Data for gallium-doped crystals: calculated substitution energy, distance to the site's neighbours and change in volume per atom

This table collects calculated substitution energy, distance to the site's neighbours and change in volume per atom for 13 gallium-doped crystals. The method throughout is PBEsol, and the program is VASP.

```
crystal    crystal structure                      defect  substitution energy (eV)  mean distance to neighbours (Å)  change in volume (%)
PbO2                P4_2/mnm  Ga-doped, cell of 24 atoms                      -0.5                            2.021                -3.205
Pb5Se4S                 R-3m  Ga-doped, cell of 30 atoms                       0.9                            2.849                -2.117
HgCdSe2                 P3m1  Ga-doped, cell of 36 atoms                       0.4                            2.478                -0.372
Cd4TeSeS2               P3m1  Ga-doped, cell of 32 atoms                       0.6                            2.457                -0.321
Pd                       fcc  Ga-doped, cell of 27 atoms                      -2.2                            2.715                -0.213
Ti2NbAl9                C2/m  Ga-doped, cell of 36 atoms                       0.0                            2.806                -0.182
HfAl3                 I4/mmm  Ga-doped, cell of 32 atoms                      -0.1                            2.878                -0.089
YZn                CsCl type  Ga-doped, cell of 32 atoms                      -0.7                            3.048                 0.049
ZrHfGe2O8                I-4  Ga-doped, cell of 24 atoms                       1.6                            1.859                 0.860
Sr2MnO4               I4/mmm  Ga-doped, cell of 28 atoms                       1.2                            1.965                 1.519
Si3GeO8                 Pmmm  Ga-doped, cell of 48 atoms                       4.3                            1.929                 1.702
HfSi2SnO8              I-4m2  Ga-doped, cell of 36 atoms                       5.5                            1.808                 1.750
SiO2                P4_12_12  Ga-doped, cell of 24 atoms                       5.8                            1.816                 4.312
```

Broadly, the distance to the site's neighbours moves against the substitution energy: a higher substitution energy mostly goes with a smaller distance to the site's neighbours. One exception is Ga-doped Pb5Se4S. Its substitution energy is higher than that of Ga-doped PbO2 (0.9 eV against -0.5 eV), yet its distance to the site's neighbours is larger (2.849 Å against 2.021 Å). Averaged over the 3 crystals that contain silicon, the substitution energy is 5.2 eV, compared with 0.1 eV for the rest. The substitution energy ranges from -2.2 eV for Ga-doped Pd to 5.8 eV for Ga-doped SiO2. Only neutral defects are included. Their energies are given for exchange of atoms with the pure elements.